## Table of point defects in crystals that contain carbon with distance to the site's neighbours and gap between filled and empty levels

8 point defects in crystals that contain carbon, each with its distance to the site's neighbours and gap between filled and empty levels. The numbers come from my r2SCAN+rVV10 calculations in the unnamed plane-wave code.

| crystal | crystal structure | defect | mean distance to neighbours (Å) | gap between filled and empty levels (eV) |
|---|---|---|---|---|
| C | R-3m | 6.25% S | 1.71 | 0.000 |
| Al4C3 | R-3m | Sb-doped, cell of 63 atoms | 2.44 | 0.000 |
| CuCSN | R3m | B-doped, cell of 52 atoms | 1.26 | 0.000 |
| MnCN2 | R-3m | S-doped, cell of 32 atoms | 1.58 | 0.000 |
| SiC | P6_3mc | 4.17% Mo | 2.02 | 0.248 |
| Sc4C3 | I-43d | Sb-doped, cell of 28 atoms | 2.19 | 0.815 |
| Al4CO4 | Cmc2_1 | 6.25% Pb | 2.27 | 0.982 |
| SiC2N4 | Pn-3m | Ge-doped, cell of 56 atoms | 1.62 | 2.989 |

In this table the gap between filled and empty levels does not follow the distance to the site's neighbours in any clear way.